We calculate the elastic constant C12 and mean nearest-neighbour distance of 11 crystals of space group Pa-3 with PBEsol, using the unnamed code, and collect the results in the table below.

\begin{tabular}{lrr}
\hline
crystal & C12 (GPa) & mean nearest-neighbour distance (Å) \\
\hline
MoSe2 & 59.98 & 2.56 \\
PtSe2 & 104.11 & 2.53 \\
PdSe2 & 83.19 & 2.49 \\
PtAs2 & 70.47 & 2.45 \\
NiSe2 & 74.49 & 2.41 \\
NiAs2 & 63.25 & 2.37 \\
HfO2 & 171.12 & 2.10 \\
TlHO2 & 109.47 & 1.48 \\
InHO2 & 113.90 & 1.46 \\
ScHO2 & 110.90 & 1.44 \\
AlHO2 & 107.73 & 1.38 \\
\hline
\end{tabular}

MoSe2 has the largest mean nearest-neighbour distance in the table, 2.56 Å, and AlHO2 has the smallest, 1.38 Å. The elastic constant C12 and the mean nearest-neighbour distance mostly move in opposite directions: where the elastic constant C12 is higher, the mean nearest-neighbour distance is usually smaller. PtSe2 does not fit this tendency: its elastic constant C12 is higher than that of NiAs2 (104.11 GPa against 63.25 GPa), yet its mean nearest-neighbour distance is larger, 2.53 Å against 2.37 Å. HfO2 and AlHO2 also break the trend: HfO2 has the higher elastic constant C12 (171.12 GPa against 107.73 GPa), yet its mean nearest-neighbour distance is larger (2.10 Å against 1.38 Å). Down one group, the mean nearest-neighbour distance rises steadily: NiSe2 2.41 Å, PdSe2 2.49 Å, PtSe2 2.53 Å.